For 8 sheets that contain antimony, the mean nearest-neighbour distance, interlayer binding energy and layer spacing have been calculated with MACE-MPA-0+D3(BJ), using MACE. The results are collected in the table below.

```
crystal                                form  mean nearest-neighbour distance (Å)  binding energy of the two layers (J/m²)  layer spacing (Å)
ScSbTeSe2              parallel, Te over Se                                2.806                                   0.2563              10.50
BiSbTeSe2              parallel, Se over Se                                2.904                                   0.2014              10.65
InSbTe2Se              parallel, Te over Te                                2.921                                   0.2679              10.63
Sb2Te2Se               parallel, Te over Se                                2.948                                   0.2680              10.83
BiSbTe2S            turned 180°, Te over Te                                2.969                                   0.2460              10.76
BiSbTe2Se           turned 180°, Te over Bi                                2.981                                   0.4212              10.03
Sb2Te3                 parallel, Te over Sb                                3.023                                   0.4555              10.28
BiSbTe3    turned 180°, Te over a deeper Te                                3.054                                   0.4683              10.30
```

The table shows a tendency for mean nearest-neighbour distance and interlayer binding energy to increase together, though not without exceptions. The comparison of BiSbTe2S with InSbTe2Se runs against this tendency. Although the mean nearest-neighbour distance of BiSbTe2S is larger, at 2.969 Å compared with 2.921 Å, its interlayer binding energy of 0.2460 J/m² is lower than the 0.2679 J/m² of InSbTe2Se. The highest interlayer binding energy in the table belongs to BiSbTe3 (0.4683 J/m²), the lowest to BiSbTeSe2 (0.2014 J/m²).